**Table of formation energy, volume per atom and density for crystals that contain strontium**

This table records the formation energy, volume per atom and density calculated for 15 crystals that contain strontium. SIESTA was used with PBE throughout.

```
crystal       structure  formation energy (eV/atom)  volume per atom (Å³)  density (g/cm³)
Sr2HfSnO6          Pmna                       -2.85                 14.02            6.732
BaSrF4             Imma                       -4.11                 18.52            4.498
Sr2RuSnO6          I4/m                       -2.01                 13.30            6.131
Sr2MgMoO6          I4/m                       -2.76                 12.75            5.100
SrMg2       cubic Laves                       -0.15                 31.42            2.400
Sr2ZrHfO6          Pmm2                       -3.48                 14.41            6.234
SrCaZrSnO6       P4/mmm                       -2.77                 14.12            5.100
SrGaCu2            R-3m                       -0.25                 21.34            5.533
Sr2PtS2O2        I4/mmm                       -1.66                 18.55            5.965
Sr2CaMoO6         Fm-3m                       -2.82                 14.33            4.718
SrMgCuSb2          P3m1                       -0.44                 28.10            4.952
SrTi2PbO6          P4mm                       -2.84                 12.53            6.446
SrSi2            P4_132                       -0.43                 23.72            3.355
Sr4InAuN2          Amm2                       -0.73                 25.34            5.654
Sr2In2O5           Ima2                       -2.24                 16.26            5.502
```

Of the crystals in the table, SrMg2 had the largest volume per atom, at 31.42 Å³, and SrTi2PbO6 the smallest, at 12.53 Å³. In most cases, a larger volume per atom went with a higher formation energy. The tendency did not hold for BaSrF4 and Sr2RuSnO6. BaSrF4 had a volume per atom of 18.52 Å³ and a formation energy of -4.11 eV/atom, while Sr2RuSnO6 had 13.30 Å³ and -2.01 eV/atom, so the larger volume per atom came with the lower formation energy. The values for Sr2ZrHfO6 and Sr2MgMoO6 did not follow the tendency either. The volume per atom was 14.41 Å³ for Sr2ZrHfO6 and 12.75 Å³ for Sr2MgMoO6, so it was larger for Sr2ZrHfO6, and yet the formation energy of Sr2ZrHfO6, at -3.48 eV/atom, was lower than the -2.76 eV/atom of Sr2MgMoO6.